Crystals that contain oxygen: band gap and effective electron mass

The table lists 19 crystals that contain oxygen with their band gap and effective electron mass, calculated with PBE in CP2K. Geometries: relaxed earlier with PBEsol.

```
crystal,structure,band gap (eV),electron mass (mₑ)
Hf3TiO8,I-42m,3.41,3.031
MgCdW2O8,P2,3.17,2.563
Zr3HfO8,Pm,4.27,1.768
TiSnPb2O6,R3m,2.53,0.963
BaCdWMoO8,I-4,2.71,0.896
SrTiSnPbO6,P4mm,1.77,0.722
BaTi2PbO6,Fm-3m,1.77,0.599
Ta2NbSbO10,Pmm2,0.81,0.594
SiO2,P6_3/mmc,5.34,0.582
Li8SO3,P-42m,2.59,0.470
BaGa2Si2O8,P-3,4.29,0.457
ScGaO3,C2/m,3.50,0.447
NbInPb2O6,P4/mmm,0.93,0.439
TaSbO5,Cmcm,1.28,0.430
Sr2ZrSnO6,P4/m,3.32,0.430
Lu3GaO6,R-3,3.90,0.413
Sc2Al4GaInO12,P1,3.58,0.388
Mg3ZnO4,C2/m,3.17,0.308
HfSn3O8,Pmmm,0.96,0.191
```

The band gap does not follow the effective electron mass in any clear way here.